Results for films that contain calcium: work function and density of states near the Fermi level

Below: work function and density of states near the Fermi level for 14 films that contain calcium, as calculated with PBEsol in VASP 6.6.1. The calculations started from structures already relaxed with PBE.

\begin{tabular}{lrrrr}
\hline
crystal & crystal structure & film & work function (eV) & DOS within 0.2 eV of the Fermi level (states/eV per atom) \\
\hline
Ba2Ca3Si10(11-20) & – & 10 Å, Ba at the surface & 3.1 & 0.2 \\
Sr2Ca3Si10(11-20) & – & 10 Å, Sr at the surface & 3.5 & 0.2 \\
Ca3La2Si10(11-20) & – & 10 Å, La at the surface & 3.8 & 0.3 \\
Ca2N(11-20) & – & 9 Å, Ca at the surface & 2.4 & 0.3 \\
Ba4Ca6N5(11-20) & – & 9 Å, Ba at the surface & 2.0 & 0.4 \\
CaSi2(11-20) & CdI2 type & 7.8 Å & 3.9 & 0.4 \\
Ca6Mg4N5(11-20) & – & 9 Å, Mg at the surface & 3.3 & 0.4 \\
Sr2Ca3Al5Si5(11-20) & – & 10 Å, Sr at the surface & 3.7 & 0.4 \\
Ba2Ca3Al5Si5(11-20) & – & 10 Å, Ba at the surface & 3.1 & 0.4 \\
CaN2(100) & I4/mmm & 7.2 Å & 2.5 & 0.5 \\
Ca2Pd3Te5(11-20) & – & 10 Å, Ca at the surface & 4.0 & 0.5 \\
Ca2P(11-20) & R-3m & 18.7 Å & 3.0 & 0.5 \\
CaGa2(11-20) & P6/mmm & 4.3 Å & 3.5 & 0.8 \\
Ca6MgAu(100) & C2/m & 11.8 Å & 2.8 & 1.0 \\
\hline
\end{tabular}

The work function was largest for Ca2Pd3Te5(11-20) (4.0 eV) and smallest for Ba4Ca6N5(11-20) (2.0 eV). No clear tendency linked the work function to the density of states near the Fermi level among these crystals.